**Aluminium vacancies: outward shift of the neighbours, maximum shift of a host atom and defect formation energy**

So what's in the table: 16 aluminium vacancies, with outward shift of the neighbours, maximum shift of a host atom and defect formation energy for each, worked out using SevenNet-l3i5 in SevenNet 0.13.0.

| crystal | crystal structure | defect | mean outward shift of neighbours (Å) | max. shift of a host atom (Å) | defect formation energy (eV) |
|---|---|---|---|---|---|
| BaAlCdSi2 | P3m1 | Al vacancy, cell of 29 atoms | -0.78 | 2.57 | 0.45 |
| Al5GaAs5P | P3m1 | Al vacancy (site 5 of 5), cell of 35 atoms | 0.15 | 1.50 | 0.83 |
| AlBN2 | Cm | Al vacancy (5-fold site), −0.5% biaxial strain in the (001) plane, cell of 31 atoms | 0.01 | 0.59 | 5.42 |
| Al3Ru2 | I4/mmm | Al vacancy (next to 6 Al and 8 Ru), cell of 44 atoms | -0.04 | 0.40 | 2.39 |
| Al2Ga3As5 | R3m | Al vacancy (site 2 of 2), cell of 39 atoms | -0.26 | 0.29 | 2.47 |
| Al3InO6 | R3 | Al vacancy (site 3 of 3), cell of 39 atoms | 0.20 | 0.26 | 11.42 |
| Al2In2AsP3 | R3m | Al vacancy (next to 3 As and 1 P), cell of 31 atoms | -0.24 | 0.25 | 2.81 |
| AlP | wurtzite | Al vacancy, cell of 47 atoms | -0.23 | 0.24 | 2.46 |
| Al10Ni3Rh2 | P4/mmm | Al vacancy (next to 6 Al and 4 Ni), cell of 29 atoms | -0.02 | 0.23 | 1.30 |
| ScAl2GaO6 | R3 | Al vacancy (site 1 of 2), cell of 39 atoms | 0.17 | 0.19 | 10.98 |
| Al2SiO5 | Pnma | Al vacancy (4-fold site), cell of 31 atoms | 0.10 | 0.18 | 12.54 |
| LaAlO3 | R-3c | Al vacancy, cell of 39 atoms | 0.12 | 0.16 | 11.23 |
| Al6CuRu5 | Cmmm | Al vacancy (next to 6 Al and 8 Ru), cell of 23 atoms | -0.03 | 0.09 | 4.33 |
| AlRe2 | I4/mmm | Al vacancy, cell of 26 atoms | -0.01 | 0.08 | 3.19 |
| AlFe3 | Cu3Au type | Al vacancy, cell of 31 atoms | -0.04 | 0.04 | 1.90 |
| TiNb2Al9 | C2/m | Al vacancy (site 4 of 4), cell of 23 atoms | -0.01 | 0.03 | 1.85 |

As far as this table goes, defect formation energy and maximum shift of a host atom look unrelated. Of all the crystals listed, the Al vacancy in BaAlCdSi2 comes out with the largest maximum shift of a host atom, 2.57 Å, while the Al vacancy in TiNb2Al9 has the smallest, 0.03 Å. We treat the defects as neutral, with energies for atoms exchanged with the pure elements.